We calculated the mean nearest-neighbour distance and formation energy of 11 crystals that contain tellurium with r2SCAN, running the calculations in the unnamed plane-wave code. The table gathers the results. The mean atomic mass in the table is not a result of the calculations. It follows directly from the chemical formula.

```
crystal              mean atomic mass (u)  mean nearest-neighbour distance (Å)  formation energy (eV/atom)
Zr2HfSnTe2O6 (Fmm2)                    69                                 2.19                       -2.47
NaSc2AgTeSe3 (Pmmm)                    73                                 2.81                       -1.26
CaZnTe2 (P-31m)                        90                                 3.02                       -0.96
GaCuTe2 (R3m)                          97                                 2.57                       -0.29
RbYTe2 (P6_3/mmc)                     107                                 3.25                       -1.67
Mg2Pb2Te3Se (Pmmm)                    116                                 3.05                       -0.73
GePbTeSe (P4/mmm)                     122                                 3.03                       -0.19
Ta4FeTe4Se4 (F-43m)                   124                                 2.55                       -0.58
Pb5Te2Se2S (R3m)                      148                                 3.10                       -0.60
Pb2TeSe (Pmmm)                        155                                 3.13                       -0.58
Hg3Te2Se (P3m1)                       156                                 2.76                       -0.20
```

Start by finding the ends of the range. GePbTeSe has the highest formation energy in the table, -0.19 eV/atom, and Zr2HfSnTe2O6 has the lowest formation energy, -2.47 eV/atom. As a rough rule, crystals with a higher formation energy also tend to have a higher mean atomic mass. Not every pair follows this rule. GaCuTe2 has a higher formation energy than Pb5Te2Se2S (-0.29 eV/atom against -0.60 eV/atom), yet its mean atomic mass is lower: 97 u against 148 u. A mean formation energy of -0.59 eV/atom for the 7 crystals that contain selenium stands against -1.35 eV/atom for all the others.

Keep in mind that such calculations cannot show whether every one of these crystals can be made, and some are known only on paper.